Volume per atom and band gap across crystals that contain sulfur

Using GPAW 26.7.0 with PBEsol, we obtained the volume per atom and band gap of 10 crystals that contain sulfur, listed in the table below.

```
crystal,volume per atom (Å³),band gap (eV)
NiSbS (P2_13),16.73,0.000
AlGaTeS2 (Pmm2),25.16,2.156
Mg2TeS (R3m),27.51,1.399
SrTi2PbS6 (P4/mmm),20.90,0.000
Sn2SeS3 (R-3m),23.86,0.630
YS (P6_3/mmc),24.78,0.000
Sn4TeS7 (R3m),24.23,0.242
Nb3Au2TeS6 (P-62m),18.57,0.000
WS3 (P4/mbm),31.53,0.685
LaLu3S4 (Pm-3m),20.35,0.000
```

For AlGaTeS2 the volume per atom is 25.16 Å³ and the band gap 2.156 eV. For YS the values are 24.78 Å³ and 0.000 eV, close in the first and clearly different in the second. The volume per atom and the band gap tend to move together. Where the volume per atom is larger, the band gap is mostly larger too.

YS and Sn2SeS3 go against this tendency. YS has the larger volume per atom (24.78 Å³ against 23.86 Å³), yet its band gap, 0.000 eV, is smaller than that of Sn2SeS3, 0.630 eV. A further exception is WS3: its volume per atom of 31.53 Å³ is larger than the 25.16 Å³ of AlGaTeS2, yet its band gap (0.685 eV) is smaller than that of AlGaTeS2 (2.156 eV). The mean band gap is 0.949 eV for the 4 crystals that contain tellurium and 0.219 eV for the remaining ones.

Band gaps calculated with PBEsol are usually smaller than measured ones.